# Point defects in crystals that contain aluminium: calculated change in volume per atom, distance to the site's neighbours, maximum atomic spin moment and substitution energy

For 7 point defects in crystals that contain aluminium, the change in volume per atom, distance to the site's neighbours, maximum atomic spin moment and substitution energy were determined by calculation. The method was PBEsol and the code was the unnamed code.

```
crystal   crystal structure                      defect  change in volume (%)  mean distance to neighbours (Å)  max. spin moment of an atom (μB)  substitution energy (eV)
Mn3AlIr4              Im-3m  Ge-doped, cell of 32 atoms                  0.35                             2.58                               3.4                    -0.466
TaAl3                I4/mmm  Fe-doped, cell of 36 atoms                 -0.33                             2.78                               2.6                     0.985
AlNi7                 Fm-3m  Zn-doped, cell of 32 atoms                 -0.05                             2.47                               0.5                     1.096
MnAlGe               P4/nmm  Hg-doped, cell of 24 atoms                  1.90                             2.74                               2.0                     1.205
ZnAl2O4              spinel  As-doped, cell of 28 atoms                  3.49                             2.12                               0.3                     4.695
CaAl2O4              P2_1/m  Sn-doped, cell of 28 atoms                  5.60                             2.17                               0.2                     6.207
LaAlO3                 R-3c  Co-doped, cell of 40 atoms                  1.12                             1.97                               2.9                     6.537
```

On the whole, the data show a positive tendency, with a larger change in volume per atom mostly found alongside a higher substitution energy. One exception is Co-doped LaAlO3 relative to As-doped ZnAl2O4. The substitution energy is 6.537 eV for Co-doped LaAlO3 and 4.695 eV for As-doped ZnAl2O4, but the change in volume per atom of Co-doped LaAlO3, 1.12 %, is smaller than the 3.49 % of As-doped ZnAl2O4. The change in volume per atom is largest for Sn-doped CaAl2O4, at 5.60 %, and smallest for Fe-doped TaAl3, at -0.33 %.